### Table of work function and density of states near the Fermi level for single layers

The calculations used LDA as implemented in VASP. They were carried out for 18 single layers. The table gives the resulting work function and density of states near the Fermi level. Structures were not relaxed in this step. They had been relaxed beforehand with PBEsol.

| crystal | work function (eV) | DOS within 0.2 eV of the Fermi level (states/eV per atom) |
|---|---|---|
| LiC12 | 3.654 | 0.17 |
| ReTeSe | 3.903 | 0.81 |
| AgC12 | 4.509 | 0.08 |
| ReMoSe4 | 4.542 | 0.42 |
| FeBiSbTe4 | 4.580 | 1.02 |
| ReMoTe4 | 4.633 | 0.36 |
| NiTe | 4.654 | 0.99 |
| WAsBr | 4.673 | 0.22 |
| Zr2VWTe8 | 4.854 | 0.67 |
| AuC12 | 4.900 | 0.10 |
| NiO | 5.372 | 0.96 |
| TiTeSe | 5.444 | 0.52 |
| Zr2VWS8 | 5.713 | 0.60 |
| ZrSnSe4 | 6.039 | 0.21 |
| FeRhO4 | 7.429 | 0.91 |
| FeNiO4 | 7.747 | 0.39 |
| FeCoO4 | 7.893 | 0.68 |
| FeCuO4 | 8.154 | 0.45 |

The density of states near the Fermi level ranges from 0.08 states/eV per atom for AgC12 to 1.02 states/eV per atom for FeBiSbTe4. The densities of states near the Fermi level and the work functions of these crystals appear unrelated. The density of states near the Fermi level is almost equal for Zr2VWTe8 and FeCoO4, at 0.67 states/eV per atom and 0.68 states/eV per atom. The work function is not. It is 4.854 eV for Zr2VWTe8 and 7.893 eV for FeCoO4.